Below are 9 crystals of space group Cmcm with their minimum direct gaps. The values come from r2SCAN calculations in VASP. Structural relaxation had been carried out beforehand with PBEsol. The mean atomic mass is fixed by the formula and is not an output of the calculations.

\begin{tabular}{lrr}
\hline
crystal & mean atomic mass (u) & minimum direct gap (eV) \\
\hline
Sn & 118.7 & 0.270 \\
RbAuS & 104.8 & 2.517 \\
Ge & 72.6 & 0.520 \\
Sc2SnO5 & 36.1 & 4.299 \\
Cs2PbO3 & 86.8 & 2.099 \\
CdBiClO2 & 77.8 & 1.993 \\
NaH2ClO & 15.3 & 5.920 \\
CdAl2O4 & 32.9 & 3.618 \\
SrBiClO2 & 72.8 & 4.021 \\
\hline
\end{tabular}

NaH2ClO has the largest minimum direct gap in the table (5.920 eV) and Sn the smallest (0.270 eV). Crystals with a higher mean atomic mass mostly have a smaller minimum direct gap. The tendency does not hold for RbAuS and Ge. Although RbAuS has the higher mean atomic mass of the two (104.8 u, 72.6 u), its minimum direct gap of 2.517 eV is larger than the 0.520 eV of Ge. The mean minimum direct gap is 3.658 eV over the 6 crystals that contain oxygen and 1.102 eV over the remainder. The mean atomic mass hardly differs between Ge and SrBiClO2 (72.6 u, 72.8 u), while the minimum direct gap does: 0.520 eV against 4.021 eV.